**Calculated Young's modulus and minimum optical phonon frequency for crystals of four elements**

In this exercise we look at 10 crystals of four elements. For each one, the Young's modulus and minimum optical phonon frequency were calculated with PBE, using VASP 6.6.1.

| crystal | structure | Young's modulus (GPa) | min. optical phonon at Γ (cm⁻¹) |
|---|---|---|---|
| ZnCd2TeSe2 | P3m1 | 45.6 | 31.5 |
| BeCd2TeSe2 | P3m1 | 50.8 | 30.9 |
| BaNaGaF6 | P312 | 53.9 | 55.0 |
| BeCd2HgS4 | Pm | 58.7 | 29.8 |
| Al4Sb2AsP | P-42m | 87.4 | 73.6 |
| Al2InAsP2 | Cm | 98.7 | 79.5 |
| AlNiAgPt | P4mm | 113.8 | 99.1 |
| YAlIn2N4 | P3m1 | 118.7 | 58.8 |
| ZnRhIrGe | F-43m | 125.1 | 142.4 |
| Al2CuAgO4 | P-6m2 | 176.7 | 63.4 |

Now compare minimum optical phonon frequency with Young's modulus. On the whole, the crystals with a higher minimum optical phonon frequency are also the ones whose Young's modulus is higher. A departure from this is found for AlNiAgPt and Al2CuAgO4. Although the minimum optical phonon frequency of AlNiAgPt is higher (99.1 cm⁻¹ versus 63.4 cm⁻¹), its Young's modulus is lower (113.8 GPa versus 176.7 GPa).